# Films with (001) faces that contain silicon: computed density of states near the Fermi level and work function

Below you will find density of states near the Fermi level and work function of 6 films with (001) faces that contain silicon. The numbers come from optB88-vdW calculations run in CP2K 2026.2. The geometries were taken as relaxed with PBEsol, a different method from the one used for these results.

| crystal | crystal structure | film | DOS within 0.2 eV of the Fermi level (states/eV per atom) | work function (eV) |
|---|---|---|---|---|
| Ni3PtSi4(001) | – | 9 Å, Pt at the surface | 0.326 | 5.068 |
| PtSi(001) | Pnma | 8.9 Å | 0.382 | 4.950 |
| NiSi(001) | – | 9 Å, Ni at the surface | 0.316 | 4.822 |
| WSi2(001) | I4/mmm | 15.6 Å | 0.355 | 4.695 |
| Ta3Si2Ge4(001) | C2 | 13.4 Å | 0.632 | 4.503 |
| ScSi(001) | Cmcm | 12.7 Å | 0.653 | 3.980 |

In most cases a higher density of states near the Fermi level goes along with a smaller work function. Ni3PtSi4(001) and NiSi(001) are a case where it does not hold. Ni3PtSi4(001) has 0.326 states/eV per atom for density of states near the Fermi level and NiSi(001) has 0.316 states/eV per atom, yet the work function of Ni3PtSi4(001) is larger, at 5.068 eV against 4.822 eV.